The values below are calculated with MACE-MPA-0 in MACE and cover the density, shear modulus and bulk modulus of 8 crystals that contain boron.

| crystal | density (g/cm³) | shear modulus (GPa) | bulk modulus (GPa) |
|---|---|---|---|
| FePdB2 (I-4m2) | 8.28 | 66.6 | 220.84 |
| InB4Sb4P (I-4) | 5.82 | 32.4 | 92.54 |
| B2PN (P3m1) | 3.05 | 91.6 | 187.44 |
| Al4B4Sb5As3 (P3m1) | 4.70 | 30.7 | 73.92 |
| Mg2TiB6 (C2/m) | 3.28 | 150.5 | 198.23 |
| Fe2NiPdB4 (Pm) | 7.81 | 94.2 | 232.19 |
| GaBP2 (R3m) | 3.73 | 46.1 | 95.38 |
| ErCoCuB2 (I-4m2) | 9.21 | 88.2 | 155.26 |

- The highest density belongs to ErCoCuB2, with 9.21 g/cm³. At the other end, the density of B2PN is lowest, with 3.05 g/cm³.
- Across the table, the shear modulus does not follow the density in any clear way.
- The 3 crystals that contain phosphorus have a mean density of 4.20 g/cm³, and the others one of 6.66 g/cm³.